### Crystals that contain oxygen: band gaps

Here we look at 8 crystals that contain oxygen. Their band gaps were calculated with PBE, using ABINIT 10.8.3, and are given in the table. The geometries were relaxed first, using PBEsol, and then kept fixed for these calculations. Unlike the other columns, the mean atomic mass is taken from the formula and not from the calculations.

```
crystal    structure  band gap (eV)  mean atomic mass (u)
Cs6Cl4O         R-3c          2.291                    87
CsCuO           Cmcm          1.091                    71
Ba2TiTaO6     P4/mmm          0.000                    60
IrMoO5          Amm2          0.000                    53
TaNbO5          I4mm          1.379                    51
Ca6HfO8        Fm-3m          4.188                    36
Si2GeSnO8         Pm          2.340                    31
MgCO3           R-3c          5.073                    17
```

When we compare the band gap with the mean atomic mass, we see that a larger band gap usually comes with a lower mean atomic mass. This does not hold for Cs6Cl4O and IrMoO5, though: the band gap of Cs6Cl4O is larger (2.291 eV compared with 0.000 eV), yet its mean atomic mass is higher than that of IrMoO5 (87 u compared with 53 u).